### Calculated minimum direct gap, volume per atom and density for crystals that contain strontium

I ran optB88-vdW calculations in SIESTA for 11 crystals that contain strontium, and the table gives their minimum direct gap, volume per atom and density. Mean atomic masses are taken from the formulas and are not calculated results.

```
crystal     structure  minimum direct gap (eV)  volume per atom (Å³)  density (g/cm³)  mean atomic mass (u)
SrCd2As2        P-3m1                      0.1                  26.3            5.845                 92.46
BaSr2Sn3O9     P4/mmm                      1.0                  14.3            6.298                 54.18
K2Sr3La2O7       Immm                      2.0                  18.6            4.671                 52.20
Sr2IN            R-3m                      2.1                  27.0            4.864                 79.04
Sr2TiSnO6        I4/m                      2.6                  13.0            5.597                 43.78
SrSe        rock salt                      3.1                  30.9            4.477                 83.30
SrHf2PbO6      P4/mmm                      3.1                  14.3            8.698                 74.78
Sr2NbGaO6       Fm-3m                      3.2                  12.7            5.689                 43.39
Sr2ZrSnO6        I4/m                      3.5                  14.0            5.704                 48.12
Sr2NbInO6       Fm-3m                      3.6                  14.0            5.667                 47.90
SrWO4          I4_1/a                      4.2                  14.9            6.217                 55.91
```

The largest volume per atom in the table belongs to SrSe (30.9 Å³), the smallest to Sr2NbGaO6 (12.7 Å³). The volume per atom and the mean atomic mass tend to move together in this set: crystals with a larger volume per atom usually have a higher mean atomic mass. K2Sr3La2O7 does not follow this: its volume per atom is larger than that of SrHf2PbO6 (18.6 Å³ against 14.3 Å³), yet its mean atomic mass is lower (52.20 u against 74.78 u).